Crystals of three elements: density of states near the Fermi level and net spin moment per atom

Here are calculated values for 14 crystals of three elements, covering density of states near the Fermi level and net spin moment per atom, obtained with LDA using GPAW 26.7.0. The geometries used here come from an earlier relaxation with PBE. The mean atomic mass column comes straight from the chemical formula rather than from the calculations.

| crystal | structure | DOS within 0.2 eV of the Fermi level (states/eV per atom) | mean atomic mass (u) | net moment per atom (μB) |
|---|---|---|---|---|
| TiAl4Mo | F222 | 1.123 | 41.96 | 0.1 |
| Sr2RhO4 | I4/mmm | 0.696 | 48.88 | 0.0 |
| TaVS5 | Pm | 0.666 | 56.03 | 0.0 |
| CoNi2Cu3 | Pmmm | 0.855 | 61.16 | 0.4 |
| Co3SnC | Pm-3m | 0.957 | 61.50 | 0.2 |
| Zr2MnAl | Heusler | 0.519 | 66.09 | 0.0 |
| NbCo6Mo | P-6m2 | 1.042 | 67.81 | 0.0 |
| CoCuSe2 | P3m1 | 0.969 | 70.11 | 0.3 |
| Co2CuRu | P-6m2 | 1.016 | 70.62 | 0.6 |
| TaRuC2 | P4/mmm | 0.814 | 76.51 | 0.0 |
| Co2NiIr | P3m1 | 1.381 | 92.19 | 1.0 |
| Mn2ZnPt | P4mm | 0.696 | 92.58 | 1.6 |
| Ni2PdPt | I4/mmm | 1.649 | 104.72 | 0.5 |
| Co3Ir2Ru | P3m1 | 1.103 | 110.38 | 0.8 |

As a rough rule in this table, the mean atomic mass is higher for crystals whose net spin moment per atom is larger, although not every pair follows it. One pair that goes against the trend is CoNi2Cu3 and TaRuC2. The net spin moment per atom is 0.4 μB for CoNi2Cu3 and 0.0 μB for TaRuC2, while the mean atomic mass is 61.16 u and 76.51 u, so the mean atomic mass of CoNi2Cu3 is lower despite its larger net spin moment per atom.